The table below lists the calculated band gap, volume per atom and density of 15 crystals of space group P2_1/c that contain germanium, obtained with PBE in VASP 6.6.1.

| crystal | band gap (eV) | volume per atom (Å³) | density (g/cm³) |
|---|---|---|---|
| Pt2SiGe | 0.0 | 16.121 | 12.6 |
| PdPtGe2 | 0.0 | 16.754 | 11.1 |
| NiPdGe2 | 0.0 | 15.286 | 8.4 |
| Pd2SiGe | 0.0 | 15.835 | 8.2 |
| HfGeO4 | 2.4 | 11.183 | 7.8 |
| Co2SiGe | 0.0 | 12.475 | 7.3 |
| Ni2SiGe | 0.0 | 12.987 | 7.0 |
| CdGeN2 | 0.7 | 14.492 | 6.1 |
| ZnGeN2 | 1.5 | 12.382 | 5.6 |
| GeSnN2 | 1.2 | 17.091 | 5.3 |
| TiGeO4 | 1.5 | 10.233 | 5.0 |
| GeTe2O6 | 3.8 | 15.831 | 4.9 |
| GePSe3 | 1.4 | 26.255 | 4.3 |
| MgGeN2 | 2.3 | 12.712 | 4.1 |
| GeS2O6 | 3.0 | 13.707 | 3.1 |

If the rows are compared pairwise, the one with the higher density usually has the smaller band gap. HfGeO4 runs against this trend. Its density is higher than that of GeSnN2 (7.8 g/cm³ against 5.3 g/cm³), yet its band gap is larger (2.4 eV against 1.2 eV). If only the 4 crystals that contain oxygen are taken, the mean band gap is 2.7 eV. Without them it is 0.6 eV.